# Density, volume per atom and formation energy of crystals that contain nickel

Here are 12 crystals that contain nickel with their density, volume per atom and formation energy. The values come from PBE calculations run in VASP. Mean atomic mass is listed for reference. It follows from the formula.

```
crystal     structure  density (g/cm³)  volume per atom (Å³)  mean atomic mass (u)  formation energy (eV/atom)
NiAuSnBi         P3m1             11.1                21.760                145.84                       −0.12
CsNiAs2Te7         C2              5.2                36.172                112.24                       −0.12
La2GaNiSb4      P-4m2              7.3                25.553                111.66                       −0.67
NiPt7Si8           Pm             11.4                14.990                103.06                       −0.65
MnAlInNi         P4mm              7.3                14.598                 63.86                       −0.19
Co2Ni3Cu           Cm              8.9                11.073                 59.58                        0.04
CoNiPtSi6        I4mm              6.3                14.061                 53.47                       −0.43
CoNiIrSi6        I4mm              6.3                13.908                 53.15                       −0.45
NiCuP           P-62m              7.2                11.854                 51.07                       −0.10
TiNi4Si3           R3              6.3                12.108                 45.86                       −0.46
Al6Ni3Ag        P-3m1              5.0                14.871                 44.58                       −0.44
CoNiSi2          P2_1              6.5                11.122                 43.45                       −0.52
```

The formation energy runs from −0.67 eV/atom for La2GaNiSb4 up to 0.04 eV/atom for Co2Ni3Cu. Volume per atom and formation energy don't follow each other in any obvious way here.

With volume per atom values of 11.073 Å³ and 11.122 Å³, Co2Ni3Cu and CoNiSi2 are almost level. Their formation energy is not, at 0.04 eV/atom for Co2Ni3Cu and −0.52 eV/atom for CoNiSi2. 5 of the crystals contain silicon. Their formation energy averages −0.50 eV/atom, while the others come to −0.23 eV/atom.

With PBE, volumes typically come out slightly too large, and densities slightly too small as a result.